Calculations with PBEsol in VASP give the bulk modulus and shear modulus for each of the 9 crystals of space group I4_1md in the table.

\begin{tabular}{lrr}
\hline
crystal & bulk modulus (GPa) & shear modulus (GPa) \\
\hline
Al2TeS2 & 27.96 & 20 \\
SiGeO4 & 258.91 & 163 \\
WP & 261.37 & 123 \\
IrSnO4 & 235.48 & 85 \\
YAlGe & 86.21 & 51 \\
NbS & 200.50 & 105 \\
MoAs & 204.55 & 91 \\
HfTiO4 & 223.38 & 105 \\
HfGeO4 & 217.82 & 103 \\
\hline
\end{tabular}

The shear modulus mostly follows the bulk modulus: crystals with a higher bulk modulus generally show a higher shear modulus. An exception can be seen in IrSnO4 and NbS. With a bulk modulus of 235.48 GPa against 200.50 GPa, IrSnO4 has the higher bulk modulus, and still its shear modulus is lower: 85 GPa against 105 GPa for NbS. The highest shear modulus belongs to SiGeO4, at 163 GPa. The lowest shear modulus belongs to Al2TeS2, at 20 GPa.